Calculated formation energy and lattice parameter a of crystals of space group P-4m2 that contain platinum

Using MACE-MPA-0 as implemented in MACE 0.3.16, we obtain the formation energy and lattice parameter a of 10 crystals of space group P-4m2 that contain platinum, shown in the table. Only the mean atomic mass derives from the formula itself, not from the calculations.

| crystal | mean atomic mass (u) | formation energy (eV/atom) | a (Å) |
|---|---|---|---|
| FeNi3PdPt3 | 115.45 | -0.12 | 3.783 |
| Ti2MnAl2FePt2 | 81.33 | -0.70 | 4.272 |
| Mn2Co3Pt3 | 108.99 | -0.20 | 3.773 |
| MnCo3Ni3Pt | 75.36 | -0.03 | 3.623 |
| Mg2Co3Pt3C2 | 83.47 | -0.12 | 3.963 |
| Co3Ni3PtW | 91.47 | -0.05 | 3.623 |
| NiPdPt2Si2 | 101.91 | -0.64 | 3.987 |
| GaIn3Pt2 | 134.06 | -0.50 | 4.512 |
| Al2Ni2CuPt | 71.66 | -0.21 | 4.192 |
| FeCoNi3Pt3 | 109.51 | -0.12 | 3.723 |

The formation energy separates Mg2Co3Pt3C2 (-0.12 eV/atom) clearly from NiPdPt2Si2 (-0.64 eV/atom), even though their values of lattice parameter a are nearly equal at 3.963 Å and 3.987 Å. Crystals with a larger lattice parameter a tend to have a lower formation energy, although the trend is not strict. Compared with Mn2Co3Pt3, Mg2Co3Pt3C2 has a larger lattice parameter a (3.963 Å against 3.773 Å) but a higher formation energy (-0.12 eV/atom against -0.20 eV/atom), contrary to the trend. The mean lattice parameter a is 3.741 Å among the 5 crystals that contain cobalt and 4.149 Å among the others.